**Outward shift of the neighbours, defect formation energy and maximum shift of a host atom of gallium vacancies in crystals that contain phosphorus**

The calculations used MACE-MPA-0 in MACE and cover 11 gallium vacancies in crystals that contain phosphorus. For each, the table gives the outward shift of the neighbours, defect formation energy and maximum shift of a host atom.

```
crystal     crystal structure                                                                  defect  mean outward shift of neighbours (Å)  defect formation energy (eV)  max. shift of a host atom (Å)
Ga7As3P4                   R3                              Ga vacancy (site 3 of 3), cell of 41 atoms                                  -0.1                          2.70                          0.101
GaIn2P3                  P3m1  Ga vacancy, +0.5% biaxial strain in the (0001) plane, cell of 23 atoms                                  -0.1                          2.90                          0.200
Al5Ga3AsP7                R3m                              Ga vacancy (site 2 of 3), cell of 47 atoms                                  -0.1                          3.30                          0.133
GaInP2                     Pm                              Ga vacancy (site 3 of 3), cell of 23 atoms                                  -0.1                          2.89                          0.191
AlGa2P3                  P3m1                              Ga vacancy (site 1 of 2), cell of 23 atoms                                  -0.1                          2.89                          0.160
AlGa5P6                    Pm                              Ga vacancy (site 4 of 5), cell of 23 atoms                                  -0.2                          2.83                          0.173
Ga2In2As3P                R3m                     Ga vacancy (next to 3 As and 1 P), cell of 31 atoms                                  -0.2                          2.52                          0.221
Ga2AsP                  P-4m2                                            Ga vacancy, cell of 31 atoms                                  -0.2                          2.55                          0.369
GaIn3Sb3P                Pmm2                                            Ga vacancy, cell of 31 atoms                                  -0.3                          1.16                          0.288
Ga6Sb3AsP2                 Pm                              Ga vacancy (site 1 of 6), cell of 23 atoms                                  -0.3                          1.28                          0.393
Ga6AsP5                  P3m1                              Ga vacancy (site 6 of 6), cell of 35 atoms                                  -0.3                          2.37                          0.371
```

There is a tendency for the outward shift of the neighbours to be larger where the defect formation energy is higher. The tendency does not hold for the Ga vacancy in AlGa5P6 and the Ga vacancy in Ga7As3P4. Although the Ga vacancy in AlGa5P6 has a higher defect formation energy, 2.83 eV compared with 2.70 eV, its outward shift of the neighbours of -0.2 Å is smaller than the -0.1 Å of the Ga vacancy in Ga7As3P4. Of all crystals listed, the Ga vacancy in Al5Ga3AsP7 has the highest defect formation energy (3.30 eV), while the Ga vacancy in GaIn3Sb3P has the lowest defect formation energy (1.16 eV). The 3 crystals that contain aluminium have a mean defect formation energy of 3.01 eV, compared with 2.30 eV for the others. Each defect is neutral. The reported energies correspond to exchange of atoms with the pure elements.